## Crystals that contain oxygen and their effective electron mass and band gap

Table entries give the effective electron mass and band gap for 12 crystals that contain oxygen. These values come from WC calculations carried out in FLEUR MaX-R8.1. Before these calculations, all structures were relaxed with PBEsol. Unlike the other columns, the mean atomic mass comes from the formula alone.

```
crystal    structure  electron mass (mₑ)  band gap (eV)  mean atomic mass (u)
MgZnGa4O8      F-43m                0.26          2.808                 35.47
YGaO3           R-3c                0.52          4.070                 41.33
TiCO4          F-43m                2.54          3.512                 20.65
MgZnO2           R3m                0.24          1.619                 30.42
K2TaNbO6       Fm-3m                0.39          1.806                 44.80
CaMoPb2O6      Fm-3m                0.69          1.745                 64.64
YInO3            R3c                0.38          2.656                 50.34
Sc2GaInO6        R-3                0.46          3.436                 37.04
Li2ScRhO4      P-3m1                1.01          1.038                 28.22
Mg3ZnO4        Pm-3m                0.28          2.241                 25.29
Al2GaInO6      P-3m1                0.28          2.615                 33.45
HfSiO4          Cmmm                0.52          1.844                 45.10
```

The effective electron mass ranges from 0.24 mₑ for MgZnO2 to 2.54 mₑ for TiCO4. In this table, the effective electron mass and the band gap show no clear relation.